Calculated density, c-axis product of resistivity and mean free path and density of states near the Fermi level of crystals that contain sulfur

The table below lists the density, c-axis product of resistivity and mean free path and density of states near the Fermi level of 11 crystals that contain sulfur, calculated at the PBEsol level with VASP.

```
crystal  structure  density (g/cm³)  c-axis product of resistivity and mean free path (×10⁻¹⁶ Ω m²)  DOS within 0.2 eV of the Fermi level (states/eV per atom)
CuS      NiAs type            5.584                                                             5.1                                                      0.701
Ti2S      P6_3/mmc            4.561                                                            29.0                                                      0.701
TiAgS2       P-3m1            5.467                                                            43.3                                                      0.622
TiCuS2       P-3m1            4.978                                                            34.9                                                      0.604
Ti2S     CdI2 type            4.510                                                            22.5                                                      0.543
Zr2S      P6_3/mmc            6.010                                                            21.3                                                      0.435
La3Sb2S      P-3m1            6.310                                                            44.6                                                      0.367
RuS2        rutile            5.416                                                            30.4                                                      0.364
Sc3Sb2S      P-3m1            5.205                                                            50.0                                                      0.351
Y3Sb2S       P-3m1            5.832                                                            48.0                                                      0.288
Lu3Sb2S      P-3m1            9.177                                                            45.7                                                      0.263
```

- The largest c-axis product of resistivity and mean free path in the table is found for Sc3Sb2S, at 50.0 ×10⁻¹⁶ Ω m², and the smallest for CuS, at 5.1 ×10⁻¹⁶ Ω m².
- In general, a higher density of states near the Fermi level goes along with a smaller c-axis product of resistivity and mean free path in this set.
- This trend does not hold for every pair, however. Of TiAgS2 and Zr2S, TiAgS2 has the higher density of states near the Fermi level (0.622 states/eV per atom against 0.435 states/eV per atom), yet its c-axis product of resistivity and mean free path (43.3 ×10⁻¹⁶ Ω m²) is larger than that of Zr2S (21.3 ×10⁻¹⁶ Ω m²).
- A further exception concerns Sc3Sb2S and Lu3Sb2S: although Sc3Sb2S has the higher density of states near the Fermi level (0.351 states/eV per atom against 0.263 states/eV per atom), its c-axis product of resistivity and mean free path of 50.0 ×10⁻¹⁶ Ω m² is larger than the 45.7 ×10⁻¹⁶ Ω m² found for Lu3Sb2S.
- A mean c-axis product of resistivity and mean free path of 47.1 ×10⁻¹⁶ Ω m² is found for the 4 crystals that contain antimony, against 26.6 ×10⁻¹⁶ Ω m² for the remaining crystals.